The table holds calculated Fermi velocity, density of states near the Fermi level and degree of spin polarisation near the Fermi level. It covers 6 crystals of two elements. The calculations used PW91 in PySCF. The atomic positions and cells were relaxed with PBEsol before this step.

```
crystal  structure  mean Fermi velocity (×10⁵ m/s)  DOS within 0.2 eV of the Fermi level (states/eV per atom)  degree of spin polarisation (%)
CoS      rock salt                            4.43                                                      1.018                             3.40
MnSe     NiAs type                            4.33                                                      0.601                             7.11
MnS      NiAs type                            3.67                                                      0.639                            16.35
MnTe     NiAs type                            3.91                                                      0.840                            29.49
FeNi        P4/mmm                            4.81                                                      0.591                            43.89
SmS      rock salt                            2.08                                                      0.578                            79.87
```

The degree of spin polarisation near the Fermi level ranges from 3.40 % for CoS to 79.87 % for SmS. The density of states near the Fermi level and the degree of spin polarisation near the Fermi level tend to move in opposite directions. A higher density of states near the Fermi level usually comes with a lower degree of spin polarisation near the Fermi level. Not every pair fits. For MnTe the density of states near the Fermi level is 0.840 states/eV per atom and the degree of spin polarisation near the Fermi level is 29.49 %. For MnSe they are 0.601 states/eV per atom and 7.11 %. The degree of spin polarisation near the Fermi level of MnTe is higher, although its density of states near the Fermi level is higher. For the 3 crystals that contain manganese, the degree of spin polarisation near the Fermi level averages 17.65 %. The remaining crystals average 42.39 %.